Calculations with PBEsol in the unnamed code give the transverse speed of sound, bulk modulus, Poisson's ratio and mean nearest-neighbour distance for the 7 crystals that contain copper in the table below.

| crystal | transverse speed of sound (km/s) | bulk modulus (GPa) | Poisson's ratio | mean nearest-neighbour distance (Å) |
|---|---|---|---|---|
| ErYCu2 (Heusler) | 2.151 | 72 | 0.28 | 2.9547 |
| Zr4Ti4Cu3Ag (I4mm) | 2.445 | 120 | 0.35 | 2.7275 |
| Al2NiCu (P4/mmm) | 3.399 | 153 | 0.30 | 2.4966 |
| NbCu (NiAs type) | 2.095 | 167 | 0.40 | 2.4538 |
| CdCu2SnSe2S2 (Fmm2) | 2.070 | 68 | 0.35 | 2.3633 |
| Al2Cu2SO3 (Pm) | 2.856 | 138 | 0.37 | 1.9458 |
| CdCu2SiSeO3 (Cm) | 2.184 | 107 | 0.38 | 1.8997 |

If we compare two crystals, the one with the higher Poisson's ratio will in most cases have the smaller mean nearest-neighbour distance. NbCu and Al2Cu2SO3 go against the tendency. Although the Poisson's ratio of NbCu is higher (0.40 versus 0.37), its mean nearest-neighbour distance is larger than that of Al2Cu2SO3 (2.4538 Å versus 1.9458 Å). It should be remembered that not all of these crystals are known to be makeable. Calculations of this kind cannot settle that, and some exist only on paper.